Computed formation energy, mean nearest-neighbour distance and density for crystals of space group Amm2

Each row of the table is one of 9 crystals of space group Amm2, and the columns give the formation energy, mean nearest-neighbour distance and density. These values were obtained by calculation with PBEsol in the unnamed code.

| crystal | formation energy (eV/atom) | mean nearest-neighbour distance (Å) | density (g/cm³) |
|---|---|---|---|
| Al3NiCuRu | -0.364 | 2.454 | 6.486 |
| ZrW2MoN2 | -0.509 | 2.057 | 12.438 |
| W2SiGe3 | -0.117 | 2.648 | 11.697 |
| ZrTi2VN2 | -1.278 | 2.051 | 5.900 |
| Cu2AgSn | 0.034 | 2.683 | 9.531 |
| Sr2ZrTiO6 | -3.276 | 2.056 | 5.183 |
| Sr2Zn5Pt5 | -0.605 | 2.642 | 11.426 |
| MnFe6Co | 0.031 | 2.409 | 8.604 |
| VMnB2 | -0.688 | 1.975 | 6.279 |

Of all the crystals listed, Cu2AgSn has the largest mean nearest-neighbour distance and VMnB2 the smallest mean nearest-neighbour distance, with 2.683 Å and 1.975 Å. A crystal with a higher formation energy will, more often than not, also have a larger mean nearest-neighbour distance. MnFe6Co and Sr2Zn5Pt5 run against this tendency. MnFe6Co has the higher formation energy of the two (0.031 eV/atom and -0.605 eV/atom), while its mean nearest-neighbour distance is smaller (2.409 Å and 2.642 Å).